Crystals of four elements: band gap and effective electron mass

Using PBE+D4 in CP2K, we calculated the band gap and effective electron mass of 8 crystals of four elements, and the results are listed below.

\begin{tabular}{lrrr}
\hline
crystal & structure & band gap (eV) & electron mass (mₑ) \\
\hline
AlGa7As7P & Cm & 0.619 & 0.05 \\
MgZn2CdO4 & Amm2 & 0.718 & 0.17 \\
AlGa2In3P6 & P31m & 0.953 & 0.12 \\
Mg4ZnCd3Te8 & R3m & 1.174 & 0.09 \\
Na4SrSe2F2 & P4/mmm & 1.232 & 0.42 \\
NaLiAg8Cl10 & P-1 & 1.285 & 0.30 \\
Ba2H3NO6 & P-62m & 2.699 & 3.89 \\
MgZnH4O4 & P2/m & 2.938 & 0.38 \\
\hline
\end{tabular}

The table spans effective electron mass values from 0.05 mₑ for AlGa7As7P up to 3.89 mₑ for Ba2H3NO6. Crystals with a larger band gap tend to have a larger effective electron mass as well, though there are exceptions. Exceptions exist. Take Mg4ZnCd3Te8: its band gap, 1.174 eV, is larger than that of MgZn2CdO4, 0.718 eV. Yet its effective electron mass, 0.09 mₑ, is smaller than that of MgZn2CdO4, 0.17 mₑ. On average, the effective electron mass is 1.48 mₑ for the 3 crystals that contain oxygen, and 0.20 mₑ for the others. Band gaps calculated with PBE+D4 tend to fall short of measured band gaps.